### Calculated volume per atom and Debye temperature of crystals of four elements

Calculated values of the volume per atom and Debye temperature are presented for 10 crystals of four elements. The calculations were carried out with VASP at the PBE level.

```
crystal,structure,volume per atom (Å³),elastic Debye temperature (K)
Cs3KAg2Bi2,Pm,43.963,93.18
Mg5Te2SeS2,I-4m2,27.942,244.76
Mg4ZrSiO8,C2/m,11.030,667.45
Pr2TiAlO6,R-3,11.517,476.13
LuAl2GaO6,R3,10.207,566.79
B6As2PN3,P31m,9.529,877.84
K5SrCaP3,I-4m2,33.191,253.27
NaLiCu2O4,P-1,11.028,427.20
TaNbP2O10,P4mm,12.391,507.52
Ga3InSbP3,R3m,24.342,323.27
```

B6As2PN3 shows the highest Debye temperature of the set (877.84 K). At the other end lies Cs3KAg2Bi2, with 93.18 K. The volume per atom and the Debye temperature broadly move in opposite directions: where the former is larger, the latter is usually lower. Comparing TaNbP2O10 with NaLiCu2O4 illustrates a departure from the trend. With a volume per atom of 12.391 Å³ against 11.028 Å³, TaNbP2O10 might be expected to follow the pattern, yet its Debye temperature of 507.52 K is higher than the 427.20 K found for NaLiCu2O4.